Calculated band gap, minimum optical phonon frequency, maximum zone-centre phonon frequency without LO shift and density of crystals that contain fluorine

We report the band gap, minimum optical phonon frequency, maximum zone-centre phonon frequency without LO shift and density of 10 crystals that contain fluorine, calculated at the PBEsol level with Quantum ESPRESSO.

| crystal | structure | band gap (eV) | min. optical phonon at Γ (cm⁻¹) | max. phonon at Γ, no LO shift (cm⁻¹) | density (g/cm³) |
|---|---|---|---|---|---|
| NaMgF3 | cubic perovskite | 6.0 | -43.4 | 539.4 | 2.90 |
| LiMgAlF6 | P312 | 7.6 | 187.7 | 572.9 | 3.21 |
| SrCaF4 | R-3m | 6.9 | 115.4 | 323.9 | 3.87 |
| MnZnCl2F2 | Cmmm | 0.7 | 63.7 | 394.9 | 4.00 |
| CsRbTiF6 | P3m1 | 5.0 | 45.5 | 579.7 | 4.07 |
| CsRbSnF6 | P3m1 | 5.5 | 46.2 | 537.6 | 4.60 |
| Rb2InAgF6 | Fm-3m | 1.6 | -67.4 | 490.4 | 4.79 |
| PdF2 | rutile | 0.0 | 24.5 | 388.7 | 5.94 |
| Ag3Cl2F | I4/mmm | 0.5 | 16.4 | 281.2 | 6.22 |
| CdF2 | P3_121 | 2.1 | 47.7 | 395.6 | 6.39 |

On the whole, the data show an inverse tendency, with a smaller band gap mostly found alongside a higher density. One exception is CsRbSnF6 relative to MnZnCl2F2. The density is 4.60 g/cm³ for CsRbSnF6 and 4.00 g/cm³ for MnZnCl2F2, but the band gap of CsRbSnF6, 5.5 eV, is larger than the 0.7 eV of MnZnCl2F2. Likewise, CdF2 exceeds PdF2 in density, with a higher value of 6.39 g/cm³ against 5.94 g/cm³, whilst its band gap of 2.1 eV is larger than the 0.0 eV obtained for PdF2. The largest band gap in the table belongs to LiMgAlF6 (7.6 eV), and the smallest to PdF2 (0.0 eV). Comparing MnZnCl2F2 with CsRbTiF6, the density is almost unchanged (4.00 g/cm³ and 4.07 g/cm³), yet the band gap separates them clearly, with 0.7 eV and 5.0 eV.

Negative entries in the phonon frequency table denote imaginary frequencies, indicating that the structure is not stable in this form.